These are calculated values, not measured ones: change in volume per atom, distance to the site's neighbours and density of states near the Fermi level for 12 point defects in crystals that contain carbon, computed with PBEsol using the unnamed code.

\begin{tabular}{lrrrrr}
\hline
crystal & crystal structure & defect & change in volume (\%) & mean distance to neighbours (Å) & DOS within 0.4 eV of the Fermi level (states/eV per atom) \\
\hline
Ta2GaC & P6\_3/mmc & Ge-doped, cell of 32 atoms & -0.033 & 2.94 & 0.366 \\
V2GaC & P6\_3/mmc & Si-doped, cell of 32 atoms & -0.671 & 2.76 & 0.563 \\
TaSi4C5 & P3m1 & Bi-doped, cell of 40 atoms & 1.738 & 2.39 & 0.178 \\
Ta2CN & Cmc2\_1 & S-doped, cell of 32 atoms & 2.554 & 2.37 & 0.480 \\
Si2Ge3C & P3m1 & Al-doped, cell of 54 atoms & 0.246 & 2.36 & 0.113 \\
VSiC2 & P3m1 & Bi-doped, cell of 48 atoms & 2.447 & 2.31 & 0.376 \\
Nb2C & CdI2 type & O-doped, cell of 27 atoms & -0.092 & 2.21 & 0.468 \\
TaC & rock salt & Re-doped, cell of 32 atoms & -0.633 & 2.21 & 0.325 \\
Ta2Nb4C3 & Cm & Mo-doped, cell of 27 atoms & -0.667 & 2.14 & 0.429 \\
Si3Ge3SnC & Pmm2 & B-doped, cell of 32 atoms & 0.976 & 2.08 & 0.155 \\
Zr2Al4C5 & R-3m & N-doped, cell of 33 atoms & -0.855 & 2.05 & 0.115 \\
TiAlMo2C2 & P6\_3/mmc & 25\% V & -1.529 & 2.01 & 0.443 \\
\hline
\end{tabular}

The density of states near the Fermi level ranges from 0.113 states/eV per atom for Al-doped Si2Ge3C up to 0.563 states/eV per atom for Si-doped V2GaC. In this table the density of states near the Fermi level and the distance to the site's neighbours show no clear relation. The 4 crystals that contain silicon have a mean density of states near the Fermi level of 0.205 states/eV per atom, against 0.399 states/eV per atom for the rest.